This table lists 6 crystals of space group P-42_1m. For each one it gives the minimum optical phonon frequency and lattice parameter a. All values were calculated with MACE-MPA-0+D3(BJ) in MACE.

| crystal | min. optical phonon at Γ (cm⁻¹) | a (Å) |
|---|---|---|
| Al2TeO6 | 120.0 | 4.5064 |
| GeSnO4 | 118.3 | 4.6176 |
| HfGeO4 | 103.1 | 4.6253 |
| ZrGeO4 | 94.3 | 4.6607 |
| GeSnS4 | -80.3 | 5.9115 |
| GeSnSe4 | -60.1 | 6.1097 |

Now compare the lattice parameter a with the minimum optical phonon frequency. A larger lattice parameter a mostly comes with a lower minimum optical phonon frequency. But look at GeSnSe4 and GeSnS4. GeSnSe4 has the larger lattice parameter a, 6.1097 Å against 5.9115 Å. Yet its minimum optical phonon frequency is higher: -60.1 cm⁻¹ against -80.3 cm⁻¹. Let's read the phonon table. Any frequency below zero is an imaginary frequency. When one shows up, this form of the structure is not stable.